The numbers below are calculated, not measured. They give mean nearest-neighbour distance and density for 8 crystals that contain gallium, from PET-OMat-S runs in UPET. The mean atomic mass is not a result of the runs. It comes from the formula.

| crystal | structure | mean nearest-neighbour distance (Å) | mean atomic mass (u) | density (g/cm³) |
|---|---|---|---|---|
| AlGa2InSb4 | P3m1 | 2.72 | 96.04 | 5.03 |
| GaSbAs2 | P-4m2 | 2.60 | 85.33 | 4.88 |
| Ga5InSb5N | Pmm2 | 2.57 | 90.52 | 5.54 |
| Ga4Co6GeSn3 | C2 | 2.48 | 75.80 | 8.43 |
| Ga7Sb3P4 | R3m | 2.46 | 69.80 | 4.71 |
| ScAlGa2S6 | R3 | 2.41 | 40.37 | 3.49 |
| Y4Sc2GaInN8 | Cm | 2.29 | 46.38 | 5.82 |
| YGa3N4 | Pc | 1.99 | 44.26 | 5.59 |

Mean nearest-neighbour distance and mean atomic mass tend to go together. Where the mean nearest-neighbour distance is larger, the mean atomic mass is usually higher too. GaSbAs2 and Ga5InSb5N go against this. GaSbAs2 has the larger mean nearest-neighbour distance of the two (2.60 Å against 2.57 Å), but its mean atomic mass is lower: 85.33 u against 90.52 u. The largest mean nearest-neighbour distance in the table belongs to AlGa2InSb4 (2.72 Å). The smallest belongs to YGa3N4 (1.99 Å).